**Calculated minimum direct gap and lattice parameter a of crystals of space group P-4m2 that contain arsenic**

This memo collects calculated minimum direct gap and lattice parameter a for 7 crystals of space group P-4m2 that contain arsenic. The calculations were run with r2SCAN+D3(BJ) in GPAW 26.7.0.

| crystal | minimum direct gap (eV) | a (Å) |
|---|---|---|
| In2AsP | 0.6 | 4.224 |
| Ga2SbAs | 0.4 | 4.155 |
| GaAlAs2 | 1.7 | 4.003 |
| Ga4AsP3 | 1.8 | 3.894 |
| Al6AsP5 | 1.8 | 3.884 |
| Ga2AsP | 1.6 | 3.927 |
| Al2AsP | 1.8 | 3.930 |

Of the crystals in the table, In2AsP has the largest lattice parameter a, at 4.224 Å, and Al6AsP5 has the smallest, at 3.884 Å. In most cases, a larger lattice parameter a goes together with a smaller minimum direct gap.

One exception: In2AsP has a larger lattice parameter a than Ga2SbAs (4.224 Å against 4.155 Å), while the minimum direct gap of In2AsP is larger (0.6 eV against 0.4 eV). The series Al2AsP 3.930 Å, Ga2AsP 3.927 Å, In2AsP 4.224 Å differs only in one element, taken further down the same group each time. The lattice parameter a does not follow one direction throughout.